# Calculated values: formation energy and Debye temperature of crystals of space group P3m1 that contain silicon

The table lists formation energy and Debye temperature for 8 crystals of space group P3m1 that contain silicon. All values were calculated with MACE-MPA-0 in MACE 0.3.16.

| crystal | formation energy (eV/atom) | elastic Debye temperature (K) |
|---|---|---|
| NiRu2SiGe2 | −0.204 | 153 |
| HgSiAsN | 0.151 | 200 |
| TiCo6Si3Ge3 | −0.403 | 515 |
| Co5Pd3SiGe3 | −0.244 | 240 |
| MgSiN2 | −0.883 | 570 |
| CoNiIrSi6 | −0.446 | 370 |
| SiSn3Pb2 | 0.202 | 133 |
| ZrNbSi | −0.145 | 219 |

The formation energy is highest for SiSn3Pb2 (0.202 eV/atom) and lowest for MgSiN2 (−0.883 eV/atom). Most pairs of crystals follow one pattern. The one with the higher Debye temperature has the lower formation energy. HgSiAsN and NiRu2SiGe2 go against this. The Debye temperature of HgSiAsN is higher, 200 K against 153 K. Yet its formation energy is higher, 0.151 eV/atom against −0.204 eV/atom.